The table lists density of states near the Fermi level, mean nearest-neighbour distance and work function for 16 films with (010) faces that contain molybdenum. All values were calculated with PBE in Quantum ESPRESSO 7.5.

| crystal | crystal structure | film | DOS within 0.2 eV of the Fermi level (states/eV per atom) | mean nearest-neighbour distance (Å) | work function (eV) |
|---|---|---|---|---|---|
| Ti3MoN2(010) | Imm2 | 4.2 Å | 0.970 | 2.0171 | 3.3 |
| Zr2HfMoC4(010) | Cm | 8.1 Å | 0.345 | 2.1497 | 3.4 |
| ZrHf2MoC4(010) | C2/m | 8.1 Å | 0.350 | 2.1510 | 3.4 |
| Mo2C(010) | Pbcn | 6.1 Å | 0.781 | 2.0731 | 4.2 |
| HfMo(010) | Cmmm | 7.4 Å | 1.305 | 2.7577 | 4.3 |
| WMoSi2Ge2(010) | Cmmm | 8.1 Å | 0.446 | 2.5597 | 4.4 |
| TiNb2Mo(010) | – | 9 Å, Ti at the surface | 1.425 | 2.7597 | 4.5 |
| NbW2Mo(010) | Imm2 | 4.5 Å | 1.246 | 2.6436 | 4.5 |
| VMoGe4(010) | P2_1/m | 5.2 Å | 0.951 | 2.5412 | 4.5 |
| Nb2WMo(010) | Cmm2 | 9.2 Å | 0.914 | 2.7392 | 4.5 |
| TaNb2Mo(010) | – | 9 Å, Ta at the surface | 1.033 | 2.7791 | 4.7 |
| TiMo(010) | Cmmm | 7.0 Å | 1.291 | 2.6766 | 4.7 |
| NbW2Mo2(010) | Cm | 6.8 Å | 1.038 | 2.6889 | 4.7 |
| W3Mo2(010) | Fmmm | 9.0 Å | 0.848 | 2.6824 | 4.8 |
| MoP2(010) | Cmc2_1 | 5.6 Å | 0.590 | 2.2943 | 4.9 |
| MoSi2C3(010) | Imm2 | 4.8 Å | 0.152 | 1.8250 | 5.3 |

A higher density of states near the Fermi level mostly goes with a larger mean nearest-neighbour distance here. The trend is not followed by Ti3MoN2(010) and WMoSi2Ge2(010). The density of states near the Fermi level of Ti3MoN2(010) is higher (0.970 states/eV per atom, against 0.446 states/eV per atom for WMoSi2Ge2(010)), while the mean nearest-neighbour distance of Ti3MoN2(010), at 2.0171 Å, is smaller than the 2.5597 Å of WMoSi2Ge2(010). The tendency is also broken by NbW2Mo(010) and Nb2WMo(010). The density of states near the Fermi level of NbW2Mo(010) is higher than that of Nb2WMo(010) (1.246 states/eV per atom compared with 0.914 states/eV per atom), yet NbW2Mo(010) shows a smaller mean nearest-neighbour distance (2.6436 Å compared with 2.7392 Å).